Here are 7 crystals of space group Pm-3n, and for each one we've got the lattice parameter a, density and formation energy, computed with PET-OMAD-S using UPET.

```
crystal   a (Å)  density (g/cm³)  formation energy (eV/atom)
AlCu3    4.5958              7.4                       -0.15
V3As     4.6766              7.4                       -0.49
AlW3     4.9560             15.8                       -0.03
Nb3Ga    5.1221              8.6                       -0.20
MgTa3    5.2189             13.3                        0.30
Nb3Tl    5.2798             10.9                        0.15
Nb3Pb    5.3100             10.8                        0.08
```

There's a general trend here: the higher the density, the higher the formation energy, more or less. AlW3 and Nb3Tl don't follow the trend. The density of AlW3 is 15.8 g/cm³, that of Nb3Tl 10.9 g/cm³, yet AlW3 has the lower formation energy: -0.03 eV/atom against 0.15 eV/atom. The range of formation energy runs from -0.49 eV/atom for V3As up to 0.30 eV/atom for MgTa3.